The values of mean nearest-neighbour distance and density in this table are calculated, not measured. They come from r2SCAN runs in VASP 6.6.1 for 13 crystals of space group P4/mmm. The mean atomic mass is not a calculated result. It follows from the formula.

```
crystal     mean atomic mass (u)  mean nearest-neighbour distance (Å)  density (g/cm³)
ScP2S4Br                      39                                 2.39            2.792
NaO                           19                                 2.24            3.170
LiZr2AlO6                     31                                 2.16            3.933
LaScP2                        61                                 2.86            4.291
CaMg2Pb                       74                                 3.17            4.418
SrPbS2                        90                                 3.00            5.498
SrZr2SnO6                     48                                 2.24            5.632
Ge2SnTe3                     108                                 3.01            6.246
Ba2NbInO6                     58                                 2.18            6.635
Cd4Se3S                       90                                 2.77            6.646
YInN2                         58                                 2.40            6.981
Ba3HfSn2O9                    65                                 2.24            7.571
TaCo6Mo                       79                                 2.50           11.434
```

CaMg2Pb has the largest mean nearest-neighbour distance in the table, at 3.17 Å. LiZr2AlO6 has the smallest, at 2.16 Å. In this table, the mean nearest-neighbour distance tends to be larger where the mean atomic mass is higher. Ba2NbInO6 and ScP2S4Br do not fit the tendency. The mean atomic mass is 58 u for Ba2NbInO6 and 39 u for ScP2S4Br. The mean nearest-neighbour distance is 2.18 Å for Ba2NbInO6 and 2.39 Å for ScP2S4Br, so the mean nearest-neighbour distance of Ba2NbInO6 is smaller.